## Calculated electron affinity and band gap of films that contain indium

Consider the 14 films that contain indium in the table below, whose electron affinity and band gap have been obtained from PBE calculations run in GPAW. The crystal structures used here had been relaxed beforehand with another method, PBEsol.

| crystal | crystal structure | film | electron affinity (eV) | band gap (eV) |
|---|---|---|---|---|
| AlGa4InAs2P4(010) | Cm | 5.9 Å | 5.002 | 0.2 |
| InAuTe2(11-20) | R3m | 6.8 Å | 4.207 | 0.3 |
| AlInAsP(010) | Pm | 14.3 Å | 4.199 | 0.9 |
| AlIn5As6(010) | Cm | 19.2 Å | 4.166 | 0.6 |
| In3Sb2P(010) | Imm2 | 13.4 Å | 4.158 | 0.4 |
| GaInP2(11-20) | R3m | 8.0 Å | 3.981 | 1.3 |
| AlIn2SbAs2(010) | Imm2 | 8.7 Å | 3.950 | 0.7 |
| GaIn2As3(11-20) | P3m1 | 8.4 Å | 3.932 | 1.0 |
| InSb(10-10) | wurtzite | 15.9 Å | 3.870 | 0.5 |
| GaInSb2(11-20) | – | 9 Å, Sb at the surface | 3.804 | 1.0 |
| AlIn2Sb2As(11-20) | P3m1 | 8.9 Å | 3.728 | 0.9 |
| Al2InAs3(11-20) | P3m1 | 4.1 Å | 3.659 | 1.8 |
| AlGaIn2P4(010) | Cm | 4.0 Å | 3.581 | 2.0 |
| InTlSe2(101) | I4/mcm | 10.4 Å | 3.534 | 1.2 |

Broadly speaking, the crystals with a larger band gap are those with a smaller electron affinity, though the link is a tendency rather than a rule. A case that runs against it is GaInP2(11-20), whose band gap of 1.3 eV exceeds the 0.9 eV of AlIn2Sb2As(11-20), while its electron affinity of 3.981 eV is larger than the value for AlIn2Sb2As(11-20), 3.728 eV. The same kind of reversal occurs for AlInAsP(010) relative to InSb(10-10). Here AlInAsP(010) is the crystal with the larger band gap, 0.9 eV as opposed to 0.5 eV, while its electron affinity turns out to be larger than that of InSb(10-10) (4.199 eV against 3.870 eV). Of all the crystals in the table, AlGa4InAs2P4(010) has the largest electron affinity, 5.002 eV, and InTlSe2(101) the smallest, 3.534 eV.